### Lattice parameter a and density of crystals of space group P-6m2 that contain nitrogen

The values of lattice parameter a and density shown here for 14 crystals of space group P-6m2 that contain nitrogen were obtained from calculations with vdW-DF-C09, run in SIESTA.

```json
[
  {"crystal": "AlBSbN", "a (Å)": 3.5020, "density (g/cm³)": 4.37},
  {"crystal": "B2SbN", "a (Å)": 3.3688, "density (g/cm³)": 4.41},
  {"crystal": "AlBAsN", "a (Å)": 3.2820, "density (g/cm³)": 3.48},
  {"crystal": "AlBPN", "a (Å)": 3.1965, "density (g/cm³)": 2.44},
  {"crystal": "AlN", "a (Å)": 3.1775, "density (g/cm³)": 3.00},
  {"crystal": "ZrHfN2", "a (Å)": 3.1516, "density (g/cm³)": 10.55},
  {"crystal": "B2AsN", "a (Å)": 3.0640, "density (g/cm³)": 3.55},
  {"crystal": "B2PN", "a (Å)": 2.9482, "density (g/cm³)": 2.35},
  {"crystal": "TaNbN2", "a (Å)": 2.9361, "density (g/cm³)": 11.67},
  {"crystal": "Ta5MoN6", "a (Å)": 2.9228, "density (g/cm³)": 14.18},
  {"crystal": "TiNbN2", "a (Å)": 2.9121, "density (g/cm³)": 6.88},
  {"crystal": "AlBN2", "a (Å)": 2.8945, "density (g/cm³)": 2.58},
  {"crystal": "TiMoN2", "a (Å)": 2.8466, "density (g/cm³)": 7.33},
  {"crystal": "BN", "a (Å)": 2.5255, "density (g/cm³)": 2.44}
]
```

In this table, lattice parameter a and density show no clear relation to each other. Among the 5 crystals that contain aluminium, the lattice parameter a averages 3.2105 Å. For the remaining crystals, the average is 2.9640 Å.